## Volume per atom, density and formation energy in crystals that contain mercury, calculated values

The table holds 12 crystals that contain mercury. It lists their volume per atom, density and formation energy. The unnamed code was used to compute these with PBE. Mean atomic mass is taken from the formula. It is not part of the computed results.

```
crystal        structure  volume per atom (Å³)  density (g/cm³)  formation energy (eV/atom)  mean atomic mass (u)
Li4Mg3Hg           Im-3m                  19.3             3.24                       -0.15                  37.7
HgSO4              F-43m                  25.7             3.20                       -0.83                  49.4
HgSiN2              P3m1                  12.7             8.41                        0.29                  64.2
BeHgS2            P4/mmm                  17.9             6.36                        0.07                  68.4
Mn2Ni4HgGe          R-3m                  13.1             9.80                       -0.07                  77.2
NaSc3HgSb2As2       Cmm2                  30.5             4.55                       -0.41                  83.5
Mn2Hg2SeS3           R3m                  25.2             5.64                       -0.32                  85.8
Zn2Hg2Te3Se          R3m                  31.6             6.53                       -0.31                 124.2
NaSrHg2          Heusler                  29.7             7.16                       -0.38                 127.9
CsRbHgPdI6         I-4m2                  44.2             4.84                       -0.89                 128.7
Sr3Hg2            P4/mbm                  37.3             5.91                       -0.45                 132.8
Y3ScHg4            Im-3m                  25.0             9.26                       -0.49                 139.3
```

The formation energy ranges from -0.89 eV/atom to 0.29 eV/atom. The low end is CsRbHgPdI6. The high end is HgSiN2. The volume per atom mostly falls as the formation energy grows. A few crystals may break this pattern. An exception: Zn2Hg2Te3Se has a formation energy of -0.31 eV/atom, above the -0.49 eV/atom of Y3ScHg4. Its volume per atom, 31.6 Å³, is larger than the 25.0 Å³ of Y3ScHg4. With PBE, calculated volumes are usually slightly too large. This makes the densities slightly too low. Some of these crystals exist only on paper. Whether all of them can be made is not shown by such calculations.